# Results for crystals of two elements: net spin moment per atom, volume per atom and minimum optical phonon frequency

The following table presents the net spin moment per atom, volume per atom and minimum optical phonon frequency of 8 crystals of two elements, as calculated with r2SCAN using VASP.

| crystal | net moment per atom (μB) | volume per atom (Å³) | min. optical phonon at Γ (cm⁻¹) |
|---|---|---|---|
| HfCo2 (cubic Laves) | 0.7 | 13.0 | 118 |
| FeSn (P6/mmm) | 1.2 | 18.4 | 85 |
| AmO2 (fluorite) | 1.7 | 12.9 | 343 |
| AlFe3 (Fm-3m) | 1.9 | 12.1 | 180 |
| CoNi3 (Cu3Au type) | 1.0 | 10.6 | 208 |
| YCo2 (cubic Laves) | 0.7 | 15.4 | 124 |
| NiPt3 (Cu3Au type) | 0.5 | 14.3 | 116 |
| Ni3Pd (Cu3Au type) | 0.7 | 11.8 | 167 |

As a rule, though with some deviations, the crystals whose minimum optical phonon frequency is higher are those whose volume per atom is smaller. One deviation concerns AmO2 and Ni3Pd. The minimum optical phonon frequency is higher for AmO2, at 343 cm⁻¹ against 167 cm⁻¹, but the volume per atom of AmO2, 12.9 Å³, is larger than that of Ni3Pd, 11.8 Å³.